Crystals that contain tellurium: density and volume per atom

Values of density and volume per atom are given for 15 crystals that contain tellurium. All were calculated with rVV10 in VASP.

```
crystal	structure	density (g/cm³)	volume per atom (Å³)
WSnTe4	P3m1	7.374	30.5
ReMoTe4	Pm	8.163	26.9
ReW3TeS7	P3m1	7.792	19.4
GeBiSbTe4	R3m	6.451	33.6
Ni11Ge2Te4	P4mm	7.929	16.0
W2TeS3	P3m1	8.024	20.4
SnTeSe	P1	6.061	29.7
GeBi2Te4	R3m	6.922	34.3
TiTe2	R3m	5.871	28.6
InTe	R3m	5.398	37.3
ReMoTe2S2	P3m1	7.587	21.9
WMo3Te6Se2	P3m1	7.611	25.4
GeSnTe	P2_1/m	5.296	33.3
SnTe	Pnma	5.965	34.3
Au2Ge2Te5	P-3m1	7.950	27.3
```

- Crystals with a higher density tend to have a smaller volume per atom.
- The tendency does not hold in every case. Compare ReMoTe4 and ReW3TeS7: the former has the higher density (8.163 g/cm³ against 7.792 g/cm³), but its volume per atom is larger (26.9 Å³ against 19.4 Å³).
- Density is mean atomic mass over volume per atom. ReMoTe4 has the larger volume per atom, but its atoms are heavier on average (132.09 u against 90.81 u for ReW3TeS7), so ReMoTe4 is denser.